# Table of density and density of states near the Fermi level for crystals that contain gold

Here are 16 crystals that contain gold with their density and density of states near the Fermi level. The values come from PBEsol calculations run in VASP 6.6.1. No calculation is behind the mean atomic mass. It is read off the formula.

| crystal | structure | density (g/cm³) | DOS within 0.2 eV of the Fermi level (states/eV per atom) | mean atomic mass (u) |
|---|---|---|---|---|
| InAuS2 | P3m1 | 6.4 | 0.178 | 93.98 |
| LaAl3Au | I4mm | 6.8 | 0.255 | 83.37 |
| Al5Cu4Au | Cm | 6.8 | 0.222 | 58.61 |
| Au2GeS3 | Imm2 | 7.3 | 0.249 | 93.79 |
| InAuSb2 | P-4m2 | 7.3 | 0.488 | 138.83 |
| KAu2BN2 | I4/mmm | 8.7 | 0.352 | 78.64 |
| Al3InAu2 | Fmm2 | 8.9 | 0.354 | 98.28 |
| Ni3AuSn4 | P2/m | 9.8 | 0.502 | 105.99 |
| In4AuPt | R-3m | 10.6 | 0.347 | 141.89 |
| In2Au3Pd2Si3 | P2/m | 10.6 | 0.295 | 111.76 |
| HoAuSn | half-Heusler | 10.8 | 2.039 | 160.20 |
| Co5AuSn2 | Amm2 | 11.4 | 1.345 | 91.13 |
| LiAu | CsCl type | 11.8 | 0.253 | 101.95 |
| AgAu | NiAs type | 12.6 | 0.275 | 152.42 |
| Co3Au3Ru2 | P4mm | 14.6 | 1.187 | 121.23 |
| Au2Bi | cubic Laves | 16.0 | 0.224 | 200.97 |

Mean atomic mass and density tend to move together here. The crystals with a higher mean atomic mass mostly show a higher density. This does not hold for InAuSb2 and Co5AuSn2, though: the mean atomic mass of InAuSb2 is higher (138.83 u compared with 91.13 u), yet its density is lower than that of Co5AuSn2 (7.3 g/cm³ compared with 11.4 g/cm³). InAuSb2 comes out less dense than Co5AuSn2 despite its heavier atoms. This follows from the volume per atom: 31.5 Å³ for InAuSb2, 13.3 Å³ for Co5AuSn2. With density equal to mass over volume per atom, the extra room wins. 3 of the crystals contain aluminium. Their density averages 7.5 g/cm³, while the others come to 10.6 g/cm³.